Crystals that contain aluminium: estimated Vickers hardness, formation energy and Poisson's ratio

The table lists estimated Vickers hardness, formation energy and Poisson's ratio for 18 crystals that contain aluminium, calculated with MACE-MPA-0+D3(BJ) in MACE.

```
crystal             estimated Vickers hardness (GPa)  formation energy (eV/atom)  Poisson's ratio
AlN (wurtzite)                                 16.30                      −1.553           0.2481
AlGa2N3 (Imm2)                                 15.53                      −0.934           0.2500
Al5GaN6 (P3m1)                                 16.39                      −1.397           0.2509
AlGa4InN6 (Cm)                                 14.41                      −0.680           0.2576
AlGa5Sb2As4 (P1)                                4.58                      −0.245           0.2952
AlGaInSb3 (P3m1)                                3.32                      −0.066           0.3135
Al3GaSbAs3 (R3m)                                4.72                      −0.302           0.3177
Al4GaSb4P (R3m)                                 4.02                      −0.137           0.3178
Al4GaAs5 (I-4)                                  5.36                      −0.405           0.3203
Al4GaAs5 (Imm2)                                 5.35                      −0.405           0.3207
AlGaInAs3 (P3m1)                                4.14                      −0.284           0.3210
Al3SbAs2 (Imm2)                                 4.73                      −0.295           0.3214
Al2GaBSb4 (Pm)                                  4.08                       0.108           0.3242
Al2AsP (R3m)                                    5.76                      −0.497           0.3248
AlGaIn8Sb10 (Cm)                                2.80                      −0.050           0.3250
Al3In3Sb5As (Pmm2)                              3.18                      −0.087           0.3266
Al3In3Sb3As2P (Cm)                              3.44                      −0.156           0.3297
AlGaIn3As5 (R3m)                                3.47                      −0.227           0.3335
```

The formation energy ranges from −1.553 eV/atom for AlN up to 0.108 eV/atom for Al2GaBSb4. In most pairs, the crystal with the higher formation energy has the lower estimated Vickers hardness. An exception appears with Al2GaBSb4 (formation energy 0.108 eV/atom, estimated Vickers hardness 4.08 GPa) and Al3In3Sb5As (formation energy −0.087 eV/atom, estimated Vickers hardness 3.18 GPa): the crystal with the higher formation energy, Al2GaBSb4, has the higher estimated Vickers hardness. Of the crystals in the table, 4 contain nitrogen. Their mean formation energy is −1.141 eV/atom, and that of the others is −0.218 eV/atom. Calculations like these leave open whether every crystal can be made, and a few of them exist only on paper.